# Crystals of three elements: band gap and density

Listed are 12 crystals of three elements with their band gap and density, as calculated with r2SCAN+D3(BJ) in VASP. Mean atomic masses follow from the chemical formulas and are not results of the calculations.

```json
[
  {"crystal": "Al3PN2", "structure": "Amm2", "band gap (eV)": 1.1, "mean atomic mass (u)": 23.32, "density (g/cm³)": 2.15},
  {"crystal": "MoSeS", "structure": "C2/m", "band gap (eV)": 1.0, "mean atomic mass (u)": 68.99, "density (g/cm³)": 5.95},
  {"crystal": "Mo4Te5Se3", "structure": "Pm", "band gap (eV)": 0.0, "mean atomic mass (u)": 104.89, "density (g/cm³)": 7.33},
  {"crystal": "NbVSe4", "structure": "R3m", "band gap (eV)": 0.0, "mean atomic mass (u)": 76.62, "density (g/cm³)": 6.05},
  {"crystal": "SnTeSe", "structure": "P3m1", "band gap (eV)": 0.0, "mean atomic mass (u)": 108.43, "density (g/cm³)": 6.20},
  {"crystal": "B4PN3", "structure": "P-6m2", "band gap (eV)": 0.2, "mean atomic mass (u)": 14.53, "density (g/cm³)": 2.25},
  {"crystal": "ZrTaSe4", "structure": "P-3m1", "band gap (eV)": 0.0, "mean atomic mass (u)": 98.01, "density (g/cm³)": 6.88},
  {"crystal": "RbSnCl3", "structure": "cubic perovskite", "band gap (eV)": 0.8, "mean atomic mass (u)": 62.11, "density (g/cm³)": 3.12},
  {"crystal": "In4Te3S3", "structure": "C2/m", "band gap (eV)": 0.0, "mean atomic mass (u)": 93.83, "density (g/cm³)": 5.60},
  {"crystal": "Ga6Se5S", "structure": "Cm", "band gap (eV)": 1.5, "mean atomic mass (u)": 70.44, "density (g/cm³)": 4.87},
  {"crystal": "Mg3H4O5", "structure": "P-3m1", "band gap (eV)": 4.9, "mean atomic mass (u)": 13.08, "density (g/cm³)": 2.71},
  {"crystal": "Cu2WS4", "structure": "I-42m", "band gap (eV)": 1.6, "mean atomic mass (u)": 62.74, "density (g/cm³)": 4.98}
]
```

Of the crystals listed, 3 contain tellurium. Their mean band gap is 0.0 eV, compared with 1.2 eV for the others. A larger band gap generally goes with a lower mean atomic mass in this set. The trend does not hold for Ga6Se5S and B4PN3. With 1.5 eV against 0.2 eV, the band gap of Ga6Se5S is larger, while its mean atomic mass, 70.44 u against 14.53 u, is higher.